In the table, 9 selenium-doped crystals are given with their maximum atomic spin moment and maximum gap near the Fermi level, which were obtained from PBE calculations in GPAW. The crystal structures had been relaxed with PBEsol before these calculations.

| crystal | crystal structure | defect | max. spin moment of an atom (μB) | max. gap near the Fermi level (eV) |
|---|---|---|---|---|
| CaH12I2O6 | P321 | Se-doped, cell of 42 atoms | 0.32 | 2.3 |
| KCl | rock salt | Se-doped, cell of 32 atoms | 0.35 | 3.9 |
| LiBrO4 | – | Se-doped, sheet, cell of 24 atoms | 0.14 | 3.3 |
| PbF2 | R-3m | Se-doped, −3% biaxial strain in the (111) plane, cell of 24 atoms | 0.25 | 2.9 |
| NaI | rock salt | Se-doped, cell of 32 atoms | 0.29 | 3.4 |
| Li3ClO | Pm-3m | Se-doped, cell of 40 atoms | 0.17 | 4.4 |
| Li5AgCl6 | P-3m1 | Se-doped, cell of 48 atoms | 0.30 | 2.8 |
| BN | – | Se-doped, sheet, cell of 32 atoms | 0.05 | 2.8 |
| CsI3 | Pnma | Se-doped, cell of 32 atoms | 0.15 | 1.2 |

- Of all crystals in the table, Se-doped CsI3 has the smallest maximum gap near the Fermi level (1.2 eV) and Se-doped Li3ClO the largest (4.4 eV).
- In this table, maximum atomic spin moment and maximum gap near the Fermi level do not appear to be related in any clear way.
- The 3 crystals that contain chlorine have a mean maximum gap near the Fermi level of 3.7 eV, the others one of 2.6 eV.